The table below lists the volumes per atom of 14 crystals that contain molybdenum, calculated with LDA in CP2K 2026.2. No calculation is behind the mean atomic mass. It is fixed by the formula.

```
crystal  structure  mean atomic mass (u)  volume per atom (Å³)
MoSnSe4     P2_1/m                  88.4                 22.11
MoAs       WC type                  85.4                 15.53
MoTeS           Cm                  85.2                 21.38
MoSe2       P2_1/m                  84.6                 20.01
Mo2Se3S       Imm2                  76.8                 18.99
Mo2C          Pbcn                  68.0                 12.05
Mo5SiB2     I4/mcm                  66.2                 12.19
Mo2SeS3         Pm                  61.2                 17.51
Mo3SeS5         Cm                  58.6                 17.30
AlMo3C2   P6_3/mmc                  56.5                 12.02
TiMoN        I-4m2                  52.6                 11.44
MoSi2       I4/mmm                  50.7                 13.06
ZrMoSi4         P2                  49.9                 14.39
VMoH            Cm                  49.3                 10.03
```

Of all entries, MoSnSe4 has the largest volume per atom at 22.11 Å³, while VMoH has the smallest at 10.03 Å³. As a general tendency, a larger volume per atom goes with a higher mean atomic mass in this table. Against the tendency, Mo2Se3S shows a larger volume per atom than MoAs (18.99 Å³ vs. 15.53 Å³), while its mean atomic mass is lower (76.8 u vs. 85.4 u). For the 5 entries that contain selenium, the mean volume per atom comes to 19.18 Å³. For the rest it is 13.57 Å³.